For 6 crystals that contain carbon, volume per atom and density of states near the Fermi level were calculated with PBE+SOC using VASP. The results are given below.

\begin{tabular}{lrrr}
\hline
crystal & structure & volume per atom (Å³) & DOS within 0.2 eV of the Fermi level (states/eV per atom) \\
\hline
MoC & WC type & 10.418 & 0.22 \\
WC & WC type & 10.488 & 0.15 \\
NbC & WC type & 11.622 & 0.83 \\
TaC & WC type & 11.628 & 0.80 \\
HfC & rock salt & 12.535 & 0.14 \\
WMoSiC & P3m1 & 12.626 & 0.36 \\
\hline
\end{tabular}

Volume per atom ranges from 10.418 Å³ for MoC to 12.626 Å³ for WMoSiC. Sorting the entries by volume per atom does not produce any recognizable order in density of states near the Fermi level.